This table collects calculated mean nearest-neighbour distances for 15 crystals of space group P3m1. The calculations used PET-OMAD-S and were carried out in UPET. The mean atomic mass is not a calculated result but follows directly from the formula.

\begin{tabular}{lrr}
\hline
crystal & mean nearest-neighbour distance (Å) & mean atomic mass (u) \\
\hline
CuAuSnBi & 2.69 & 147.05 \\
In2AgAuPd2 & 2.77 & 124.55 \\
MgCd3TeSe3 & 2.64 & 90.76 \\
Ta4WMoC6 & 2.20 & 89.64 \\
SiGe7Sn4 & 2.54 & 84.28 \\
ZrTaWC3 & 2.22 & 82.01 \\
In2BAs3 & 2.36 & 77.54 \\
Mg2Zn3CdSe5S & 2.48 & 65.34 \\
HfTiCN & 2.18 & 63.09 \\
AlIn4BP6 & 2.37 & 56.91 \\
Nb5MoB3C3 & 2.21 & 52.41 \\
Nb3VC2N2 & 2.18 & 47.71 \\
AlGa4SbN6 & 1.95 & 42.64 \\
HfTiSi2C4 & 1.95 & 41.32 \\
Si2GeC & 2.06 & 35.20 \\
\hline
\end{tabular}

In general, a larger mean nearest-neighbour distance goes with a higher mean atomic mass in this table. The tendency does not hold for Mg2Zn3CdSe5S and Ta4WMoC6. Although Mg2Zn3CdSe5S has a larger mean nearest-neighbour distance (2.48 Å against 2.20 Å), its mean atomic mass is lower (65.34 u against 89.64 u).